For 11 crystals that contain tin we calculated the elastic constant C13, longitudinal speed of sound, mean nearest-neighbour distance and Young's modulus with PET-MAD-S 1.6, using UPET, and the results are collected in the table below. Whether every one of these crystals can actually be made is not something these calculations show, and some are known only on paper.

```
crystal        structure  C13 (GPa)  longitudinal speed of sound (km/s)  mean nearest-neighbour distance (Å)  Young's modulus (GPa)
SnPb4Te5          I4/mmm          5                               2.938                                3.239                  51.72
GeSn2Te2Se          P3m1         20                               2.947                                2.912                  44.69
Ge8Sn4Te8Se3S       P3m1         20                               3.102                                2.802                  49.46
SiSn2Pb             P3m1         27                               3.347                                2.695                  47.22
CdSnTeS           P4/mmm         28                               3.820                                2.884                  69.10
CdSnSeS           P4/mmm         29                               4.012                                2.857                  71.63
Si12Ge3Sn            R3m         39                               6.654                                2.381                 121.13
Si5GeSn2            P3m1         39                               5.394                                2.455                  90.28
Sn2SeS              R-3m         41                               3.982                                2.946                  68.73
AlAuSn2            P-3m1         53                               3.467                                2.765                  61.47
Ge5SnN8              I-4        151                               7.255                                1.852                 241.17
```

At one end of the range sits Ge5SnN8, whose longitudinal speed of sound is 7.255 km/s, and at the other end sits SnPb4Te5, with 2.938 km/s. As a rule, though not in every case, the crystals with a higher longitudinal speed of sound are also those with a higher Young's modulus.

SiSn2Pb and SnPb4Te5 run against this tendency. Although the longitudinal speed of sound of SiSn2Pb is higher, 3.347 km/s as against 2.938 km/s, its Young's modulus (47.22 GPa) is lower than that of SnPb4Te5 (51.72 GPa). The mean longitudinal speed of sound is 3.202 km/s among the 4 crystals that contain tellurium and 4.873 km/s among those that do not.